The 15 crystals of space group I-4 in the table below are compared by their mean nearest-neighbour distance, density and minimum direct gap, which were computed with VASP 6.6.1 at the r2SCAN level.

| crystal | mean nearest-neighbour distance (Å) | density (g/cm³) | minimum direct gap (eV) |
|---|---|---|---|
| GaInCuAgSe4 | 2.475 | 5.6 | 0.31 |
| InCu2BTe4 | 2.445 | 6.1 | 1.09 |
| Be2GeSnP4 | 2.240 | 3.7 | 1.48 |
| ZnIn2Te4 | 2.712 | 5.6 | 1.34 |
| Ga4InSb4P | 2.543 | 5.4 | 0.52 |
| BaCaZrHfO6 | 2.187 | 6.5 | 4.43 |
| Be2GeSnSb4 | 2.527 | 5.4 | 0.48 |
| Be2GeSnAs4 | 2.330 | 5.0 | 1.22 |
| AgSiBO4 | 1.626 | 4.5 | 3.44 |
| InTlAg2S4 | 2.511 | 5.5 | 0.23 |
| GeCS4 | 1.904 | 3.0 | 2.53 |
| AlAsS4 | 2.195 | 2.6 | 2.25 |
| TiAlAgTe4 | 2.652 | 5.0 | 1.22 |
| Ga2HgS4 | 2.327 | 4.9 | 2.05 |
| SiPbO4 | 1.704 | 4.6 | 2.79 |

At 4.43 eV, the minimum direct gap of BaCaZrHfO6 is the largest in the table, whereas InTlAg2S4 has the smallest minimum direct gap, with 0.23 eV. In most cases, the crystals with a larger mean nearest-neighbour distance are the ones whose minimum direct gap is smaller, so the two properties tend to change in opposite directions. Not all crystals fit this pattern, as the case of ZnIn2Te4 and GaInCuAgSe4 shows: the mean nearest-neighbour distance of ZnIn2Te4 is larger (2.712 Å against 2.475 Å), while its minimum direct gap is larger (1.34 eV against 0.31 eV). For the series Be2GeSnP4 1.48 eV, Be2GeSnAs4 1.22 eV, Be2GeSnSb4 0.48 eV, in which a single element moves down its group of the periodic table, each step brings a decrease in minimum direct gap.